### Notes on bulk modulus, formation energy and Debye temperature of crystals of space group Pm

Below are the bulk modulus, formation energy and Debye temperature for 14 crystals of space group Pm. All values are my own calculations, done with PBEsol in the unnamed code.

| crystal | bulk modulus (GPa) | formation energy (eV/atom) | elastic Debye temperature (K) |
|---|---|---|---|
| Si7PbC8 | 201.52 | 0.0412 | 849.55 |
| Sc4GaInN6 | 204.71 | -1.3261 | 680.23 |
| Ni3PtSi4 | 187.61 | -0.6224 | 470.45 |
| TaNbMo2As8 | 148.29 | -0.4242 | 418.95 |
| Pd3PtSi4 | 176.72 | -0.6582 | 388.69 |
| Zr2TiPdSi4 | 148.84 | -0.7301 | 364.54 |
| Zr2TiNiSi4 | 143.66 | -0.7026 | 354.15 |
| PdPt3Si4 | 190.04 | -0.7140 | 352.45 |
| Zr2TiPtSi4 | 153.01 | -0.7584 | 343.93 |
| Ga6Sb2AsP3 | 68.24 | -0.2474 | 336.77 |
| Ca4Cl5F3 | 32.48 | -2.9586 | 271.74 |
| YCd2BiBr2O4 | 34.53 | -1.6900 | 191.76 |
| Ba4Cl3F5 | 36.83 | -3.3678 | 160.61 |
| Cs2Ag4IBrCl4 | 9.63 | -0.9668 | 98.77 |

On the whole, the bulk modulus is higher where the Debye temperature is higher. I note TaNbMo2As8 against PdPt3Si4 as an exception: the Debye temperature is 418.95 K vs. 352.45 K, so the Debye temperature of TaNbMo2As8 is higher, while its bulk modulus, 148.29 GPa, is lower than the 190.04 GPa I get for PdPt3Si4. Likewise, Zr2TiNiSi4 does not follow the trend when set against Zr2TiPtSi4: with 354.15 K its Debye temperature is higher than the 343.93 K of Zr2TiPtSi4, and still its bulk modulus is lower (143.66 GPa vs. 153.01 GPa).